## Computed mean nearest-neighbour distance and density for crystals that contain aluminium

Below are 13 crystals that contain aluminium with their mean nearest-neighbour distance and density, calculated with PBE using GPAW 26.7.0. Mean atomic masses were taken from the formulas rather than calculated.

```
crystal,structure,mean nearest-neighbour distance (Å),mean atomic mass (u),density (g/cm³)
Al6CoAu,P-6m2,2.484,52.2,5.410
Al2Ga,C2/m,2.852,41.2,3.979
AlGa3SbP3,R3m,2.445,56.4,4.034
Al6Co3AgPt2,P-3m1,2.578,69.7,8.551
Al2RhRu,P4/mmm,2.602,64.5,7.890
TiAlCo,P3m1,2.483,44.6,5.152
TiAl2Ru2W,Imm2,2.622,81.3,9.024
Al2CoAg,Heusler,2.632,55.2,6.532
Al3GeB5,Amm2,1.977,23.1,3.630
Al2InN3,I4/mmm,2.034,35.1,5.719
Al2In6Te7S,Amm2,2.853,104.3,5.484
AlNi4Si,P-6m2,2.350,48.3,7.066
LiAlS2,P3m1,2.248,24.5,2.005
```

The mean nearest-neighbour distance is largest for Al2In6Te7S (2.853 Å) and smallest for Al3GeB5 (1.977 Å). Ordering the crystals by rising mean nearest-neighbour distance puts them roughly in order of rising mean atomic mass too. Compare Al2Ga and AlGa3SbP3. The mean nearest-neighbour distance is 2.852 Å for Al2Ga and 2.445 Å for AlGa3SbP3, so Al2Ga has the larger mean nearest-neighbour distance. Still, its mean atomic mass of 41.2 u is lower than the 56.4 u of AlGa3SbP3. The mean nearest-neighbour distance of Al2Ga (2.852 Å) is close to that of Al2In6Te7S (2.853 Å). Their mean atomic mass, however, differs clearly, at 41.2 u against 104.3 u.